We calculated the formation energies of 8 crystals that contain niobium. The method was PBEsol, and the program was GPAW. Unlike the other columns, the mean atomic mass follows directly from the formula.

```
crystal     structure  mean atomic mass (u)  formation energy (eV/atom)
Ta2NbCo9       P4/mmm                 82.10                      -0.254
Nb2Cu3         P4/nmm                 75.29                       0.057
Zr2TaNbSi4       Pmmm                 71.08                      -0.470
NbCo2Cu        P4/mmm                 68.58                      -0.116
Ta3NbO8          Immm                 63.65                      -2.637
Lu2ScNbO7          Cm                 54.53                      -3.314
YNbC2            R-3m                 51.46                      -0.518
NbBiSb2O10         Pm                 50.39                      -1.453
```

As a rule, the mean atomic mass is higher where the formation energy is higher. The rule does not always hold. Compare YNbC2 and Ta3NbO8: formation energy -0.518 eV/atom and -2.637 eV/atom, mean atomic mass 51.46 u and 63.65 u. Here the crystal with the higher formation energy has the lower mean atomic mass, against the trend. Compare NbBiSb2O10 with Lu2ScNbO7 as well. Their formation energies are -1.453 eV/atom and -3.314 eV/atom, so the formation energy of NbBiSb2O10 is higher. Their mean atomic masses are 50.39 u and 54.53 u. The mean atomic mass of NbBiSb2O10 is thus lower, which again goes against the trend. The formation energy is highest for Nb2Cu3 (0.057 eV/atom) and lowest for Lu2ScNbO7 (-3.314 eV/atom).